**Calculated bulk modulus, elastic constant C11 and Young's modulus of crystals of space group I-4m2**

Listed here are bulk modulus, elastic constant C11 and Young's modulus for 10 crystals of space group I-4m2. The values were obtained from calculations with PET-OMat-S in UPET 0.3.1.

| crystal | bulk modulus (GPa) | C11 (GPa) | Young's modulus (GPa) |
|---|---|---|---|
| Hg3SeS2 | 46.3 | 74.4 | 43.1 |
| InB2AsP2 | 104.0 | 185.9 | 160.9 |
| Al2In3P5 | 67.7 | 125.1 | 94.2 |
| Mg5Se3S2 | 49.0 | 76.4 | 44.7 |
| Zn4CdSe3S2 | 57.6 | 98.5 | 67.3 |
| LaCoAgSi2 | 103.4 | 162.8 | 141.9 |
| GaIn5Pt3 | 88.6 | 121.2 | 63.0 |
| Cd3SeS2 | 50.1 | 78.1 | 45.2 |
| NbCoNiSi2 | 192.7 | 280.6 | 230.3 |
| Zn3SeS2 | 63.9 | 114.8 | 80.7 |

NbCoNiSi2 shows the highest elastic constant C11 of the table and Hg3SeS2 the lowest. Crystals with a higher bulk modulus mostly have a higher elastic constant C11 as well.

Not all crystals follow this pattern. For GaIn5Pt3, the bulk modulus is 88.6 GPa and thus higher than the 67.7 GPa of Al2In3P5, while the elastic constant C11 of GaIn5Pt3 (121.2 GPa) is lower than that of Al2In3P5 (125.1 GPa). Averaged over the 5 crystals that contain selenium, the elastic constant C11 is 88.4 GPa. The remaining crystals average 175.1 GPa. The elastic constant C11 decreases steadily down the group in the series Zn3SeS2 114.8 GPa, Cd3SeS2 78.1 GPa, Hg3SeS2 74.4 GPa, in which only one element is varied.